### Crystals of two elements: Fermi velocities

The table below lists the Fermi velocities of 14 crystals of two elements, which we calculate with PBEsol in GPAW. We relax the crystal structures with PBE before these calculations. We take the mean atomic mass from the formula, not from the calculations.

\begin{tabular}{lrrr}
\hline
crystal & structure & mean Fermi velocity (×10⁵ m/s) & mean atomic mass (u) \\
\hline
TiH2 & fluorite & 1.9 & 17 \\
TiH2 & I4/mmm & 2.3 & 17 \\
TiTa3 & Cmmm & 3.3 & 148 \\
TiAl & P4/mmm & 3.6 & 37 \\
TiNb & R-3m & 3.9 & 70 \\
ZrSi & Cmcm & 4.8 & 60 \\
ZrAl3 & I4/mmm & 5.9 & 43 \\
NbW & P2\_1/m & 6.1 & 138 \\
NbMo & Imma & 6.7 & 94 \\
In3Ni & P4/mmm & 7.2 & 101 \\
LiPt & WC type & 8.7 & 101 \\
CuSn2 & I4/mmm & 9.5 & 100 \\
BiTe & rock salt & 11.6 & 168 \\
SnBi & CsCl type & 12.6 & 164 \\
\hline
\end{tabular}

- For Fermi velocity, the values run between 1.9 ×10⁵ m/s for TiH2 (fluorite) and 12.6 ×10⁵ m/s for SnBi.
- The table shows a tendency for mean atomic mass and Fermi velocity to rise together.
- The tendency does not hold for TiTa3 and NbMo. With 148 u against 94 u, TiTa3 has the higher mean atomic mass, yet its Fermi velocity (3.3 ×10⁵ m/s) is lower than that of NbMo (6.7 ×10⁵ m/s).
- A further case is NbW, which has a higher mean atomic mass than CuSn2 (138 u and 100 u) but a Fermi velocity that is lower than the one for CuSn2 (6.1 ×10⁵ m/s versus 9.5 ×10⁵ m/s).
- Averaging the Fermi velocity gives 3.0 ×10⁵ m/s over the 5 crystals that contain titanium and 8.1 ×10⁵ m/s over the others.